## Minimum direct gaps of crystals that contain oxygen, calculated values

This brief covers 10 crystals that contain oxygen. Their minimum direct gaps, as listed in the table, were calculated with mBJ in VASP. Prior to these calculations, all structures were relaxed using PBEsol. The values of mean atomic mass derive from the composition, not from the calculations.

| crystal | structure | minimum direct gap (eV) | mean atomic mass (u) |
|---|---|---|---|
| ScAlBi2O6 | P4/mmm | 2.2 | 58.59 |
| BAsO4 | I-4 | 7.2 | 24.95 |
| TiO2 | P6_222 | 4.3 | 26.62 |
| LiAu7O4 | C2/m | 0.8 | 120.81 |
| AlGaO3 | R-3 | 6.2 | 28.94 |
| Pb2CO6 | C2 | 1.3 | 58.04 |
| NiCO3 | R-3c | 5.2 | 23.74 |
| SnO2 | Pbcn | 2.8 | 50.24 |
| ZrSiGeO6 | P2 | 6.6 | 31.99 |
| Li8HfO6 | R-3 | 7.4 | 22.00 |

Of all entries, the minimum direct gap is largest for Li8HfO6, at 7.4 eV, and smallest for LiAu7O4, at 0.8 eV. In general, the minimum direct gap is smaller where the mean atomic mass is higher, although the trend is not strict. ZrSiGeO6 and TiO2 run against this tendency. The mean atomic mass of ZrSiGeO6 is higher (31.99 u against 26.62 u), yet its minimum direct gap is larger (6.6 eV against 4.3 eV).